This table collects calculated change in volume per atom, density of states near the Fermi level and distance to the site's neighbours for 10 point defects in crystals that contain nitrogen. The calculations used r2SCAN and were carried out in VASP.

| crystal | crystal structure | defect | change in volume (%) | DOS within 0.4 eV of the Fermi level (states/eV per atom) | mean distance to neighbours (Å) |
|---|---|---|---|---|---|
| Hf3CN2 | P6_322 | 8.33% Se | 3.52 | 0.240 | 2.492 |
| TaWN2 | P-6m2 | 25% O | 12.83 | 0.284 | 2.448 |
| Ti2CN | P-3m1 | 25% Hf | 5.45 | 0.311 | 2.240 |
| Zr2Hf5N7 | C2/m | 14.3% O | 0.19 | 0.311 | 2.341 |
| Zr2CN | Pm | 25% Cl | 5.36 | 0.316 | 2.602 |
| Zr2NbCN2 | Imm2 | 10% O | 0.18 | 0.332 | 2.366 |
| Ti3CrN4 | P4/mmm | B-doped, cell of 32 atoms | 1.10 | 0.353 | 2.126 |
| Zr2Ti3N5 | R-3m | V-doped, cell of 40 atoms | −0.43 | 0.388 | 2.151 |
| NbN | WC type | 12.5% Zn | −0.54 | 0.396 | 2.275 |
| La3InN | Pm-3m | 12.5% C | 0.84 | 0.493 | 2.586 |

Crystals with a larger change in volume per atom tend to have a lower density of states near the Fermi level, though not without exception. Ti2CN with 25% Hf is an exception to this: its change in volume per atom is larger than that of Hf3CN2 with 8.33% Se (5.45 % against 3.52 %), yet its density of states near the Fermi level is higher (0.311 states/eV per atom against 0.240 states/eV per atom). At 12.83 %, the change in volume per atom of TaWN2 with 25% O is the largest in the set. The change in volume per atom of NbN with 12.5% Zn, −0.54 %, is the smallest.